Listed here are 12 crystals of space group Fm-3m that contain oxygen with their minimum direct gaps, calculated with LAK in VASP 6.6.1. Structural relaxation had been done with PBEsol before these calculations. The mean atomic mass follows directly from the formula and was not calculated.

| crystal | mean atomic mass (u) | minimum direct gap (eV) |
|---|---|---|
| La2ScAlO6 | 44.58 | 3.825 |
| Sr2TiSnO6 | 43.78 | 3.797 |
| SrZr2PbO6 | 57.33 | 3.788 |
| Ba2TiSnO6 | 53.72 | 3.646 |
| TiSnPb2O6 | 67.70 | 3.352 |
| ScTaPb2O6 | 73.63 | 3.311 |
| Sr2ZrTiO6 | 41.03 | 3.126 |
| ZrHfPb2O6 | 78.01 | 3.117 |
| Ba2HfTiO6 | 59.70 | 3.049 |
| Ba2ZrTiO6 | 50.97 | 2.989 |
| SrSn2PbO6 | 62.82 | 2.661 |
| K2TaNbO6 | 44.80 | 2.446 |

The largest minimum direct gap in the table is that of La2ScAlO6, 3.825 eV. The smallest is that of K2TaNbO6, 2.446 eV. The minimum direct gap and the mean atomic mass show no clear relation in this table. Sr2ZrTiO6 and ZrHfPb2O6 are close in minimum direct gap (3.126 eV, 3.117 eV) but not in mean atomic mass (41.03 u, 78.01 u).